Elastic constant C13, minimum optical phonon frequency and elastic constant C33 of crystals that contain gallium

The following table gives calculated elastic constant C13, minimum optical phonon frequency and elastic constant C33 for 10 crystals that contain gallium. The calculations used LDA and were carried out with Quantum ESPRESSO.

```
crystal	structure	C13 (GPa)	min. optical phonon at Γ (cm⁻¹)	C33 (GPa)
CsGaF4	I-4m2	23.13	-45.1	38.06
RbGaF4	I-4m2	25.09	-39.5	42.93
GaP	wurtzite	35.76	75.0	195.88
AlGa2SbP2	P3m1	38.51	50.1	151.43
Ga2BP3	P3m1	51.93	75.5	251.70
GaBP2	P-4m2	77.51	165.4	238.16
Sc2Al3GaN6	P3m1	96.62	104.3	553.50
GaN	wurtzite	97.64	139.0	404.46
YScGaN3	P3m1	108.70	97.3	394.49
ScGaCu2O4	P-3m1	116.46	50.7	478.79
```

In general, a higher minimum optical phonon frequency is accompanied by a higher elastic constant C33, with some exceptions. One case that departs from this is GaBP2, whose minimum optical phonon frequency of 165.4 cm⁻¹ exceeds the 50.7 cm⁻¹ of ScGaCu2O4, while its elastic constant C33 of 238.16 GPa is lower than the 478.79 GPa of ScGaCu2O4.

The table reports imaginary phonon frequencies as negative values. A structure with one or more of these is not stable in the form listed.